Computed band gaps of selected crystals of space group R3m

For this report I calculated the band gaps of 6 crystals of space group R3m, using BLYP in SIESTA 5.4.2, and the results are gathered in the table below. All structures had first been relaxed with PBE, and these relaxed structures were then used for the calculations. The column for mean atomic mass follows from the formula alone and did not need any calculation.

```
crystal   mean atomic mass (u)  band gap (eV)
In4P3N                    70.8            0.0
GaIn3BN5                  49.5            0.3
Ga4P3N                    48.2            0.0
CaZrPN                    44.1            0.0
Al4P3N                    26.9            0.5
B4P3N                     18.8            1.2
```

In most cases a higher mean atomic mass goes with a smaller band gap. One exception concerns GaIn3BN5 and CaZrPN. The mean atomic mass is higher for GaIn3BN5 (49.5 u) than for CaZrPN (44.1 u), while the band gap of GaIn3BN5, at 0.3 eV, is larger than that of CaZrPN, at 0.0 eV.

Measured band gaps are usually larger than those calculated with BLYP.